Band gaps of crystals that contain tin

The table below gives the band gaps of 10 crystals that contain tin, calculated with PBE+D3 in GPAW 26.7.0. The crystal structures were relaxed beforehand with PBEsol, a different method from the one used for the values here. Mean atomic masses are included for reference. They are fixed by the composition and do not come from the calculations.

```
crystal        structure  mean atomic mass (u)  band gap (eV)
Cu2Ag3AuSn2         Amm2                 110.6            0.0
In2AgAuSn           Amm2                 130.6            0.0
Ag3Au3Sn2             Pm                 144.0            0.0
SnC          zinc blende                  65.4            0.8
ZnSnP2             I-42d                  61.5            0.9
CdSnO3              Pnma                  55.8            0.9
BaSnNCl              R3m                  76.4            1.5
LiSnNO            Pca2_1                  38.9            1.6
SnO2              P3_221                  50.2            1.8
MgZnGeSnO6            R3                  37.7            2.4
```

If the table is divided according to whether the crystals contain gold, the 3 that do have a mean band gap of 0.0 eV and the rest 1.4 eV. Crystals with a larger band gap tend, on the whole, to have a lower mean atomic mass. BaSnNCl and ZnSnP2 illustrate an exception: the band gap of BaSnNCl (1.5 eV) is larger than that of ZnSnP2 (0.9 eV), but the mean atomic mass of BaSnNCl (76.4 u) is higher than that of ZnSnP2 (61.5 u). With PBE+D3, calculated band gaps tend to come out smaller than those measured.